For 11 crystals of space group C2/c, the band gap, density of states near the Fermi level and volume per atom were calculated with PBEsol, using GPAW, and are listed in the table. The mean atomic mass is not a result of the calculations. It follows directly from the formula.

| crystal | band gap (eV) | mean atomic mass (u) | DOS within 0.2 eV of the Fermi level (states/eV per atom) | volume per atom (Å³) |
|---|---|---|---|---|
| CuAu2 | 0.0 | 152.50 | 0.29 | 15.5 |
| NaNiSe2 | 0.0 | 59.91 | 0.67 | 20.7 |
| NaNiTe2 | 0.0 | 84.22 | 0.72 | 25.0 |
| RbFeS2 | 0.0 | 51.36 | 0.72 | 24.1 |
| Cs3Bi2 | 0.0 | 163.34 | 1.17 | 49.6 |
| MoP4 | 0.0 | 43.97 | 0.09 | 16.0 |
| K3Bi2 | 0.0 | 107.05 | 0.75 | 39.8 |
| Al2AuBi2 | 0.0 | 133.78 | 0.35 | 23.4 |
| Ga | 0.0 | 69.72 | 0.35 | 18.2 |
| GeSn3 | 0.0 | 107.19 | 0.50 | 24.7 |
| Na3Bi2 | 0.0 | 97.39 | 0.29 | 29.9 |

The volume per atom is largest for Cs3Bi2 and smallest for CuAu2, with values of 49.6 Å³ and 15.5 Å³. Crystals with a larger volume per atom tend to have a higher density of states near the Fermi level as well. One exception is Na3Bi2. Its volume per atom of 29.9 Å³ is larger than the 20.7 Å³ of NaNiSe2, but its density of states near the Fermi level, 0.29 states/eV per atom, is lower than that of NaNiSe2, 0.67 states/eV per atom. The 4 crystals that contain bismuth have a mean volume per atom of 35.7 Å³, while the others have a mean of 20.6 Å³.